Films with (001) faces: electron affinity and minimum direct gap

Let's start with the table. It has 17 films with (001) faces, and the electron affinity and minimum direct gap for each come from calculations with LDA in SIESTA.

| crystal | crystal structure | film | electron affinity (eV) | minimum direct gap (eV) |
|---|---|---|---|---|
| CaSO4(001) | Cmcm | 7.0 Å | 1.407 | 6.46 |
| NaCl(001) | rock salt | 11.2 Å | 1.371 | 5.26 |
| Na3Li2Cl5(001) | – | 14 Å, Li at the surface | 2.137 | 5.08 |
| Li2TiF6(001) | P4_2/mnm | 13.4 Å | 3.642 | 4.66 |
| SrWO4(001) | I4_1/a | 5.9 Å | 2.706 | 4.32 |
| MgO(001) | rock salt | 8.4 Å | 1.369 | 4.01 |
| Hf3Si2O10(001) | – | 8 Å, Si at the surface | 4.156 | 3.24 |
| HfO2(001) | – | 8 Å, Hf at the surface | 2.178 | 3.22 |
| ZrTiO4(001) | I4_1/a | 5.2 Å | 4.304 | 3.18 |
| HfSO(001) | P2_13 | 5.6 Å | 3.393 | 2.60 |
| Ge(001) | diamond | 4.3 Å, H-capped | 3.232 | 2.20 |
| MgGeO3(001) | Pnma | 9.9 Å | 5.170 | 1.83 |
| TaNO(001) | P2_1/c | 5.1 Å | 5.242 | 1.81 |
| Sn(001) | diamond | 4.9 Å, H-capped | 3.746 | 1.74 |
| MgZnO2(001) | – | 12 Å, Zn at the surface | 4.416 | 1.38 |
| Si(001) | diamond | 9.5 Å, H-capped | 3.990 | 1.16 |
| SnO2(001) | Pbcn | 10.6 Å | 6.996 | 0.50 |

If you sort by minimum direct gap, the electron affinity mostly goes down, so a larger minimum direct gap tends to come with a smaller electron affinity. If you compare Li2TiF6(001) with HfO2(001), it goes against the trend. Li2TiF6(001) has the larger minimum direct gap (4.66 eV against 3.22 eV), and still its electron affinity (3.642 eV) is larger than that of HfO2(001) (2.178 eV).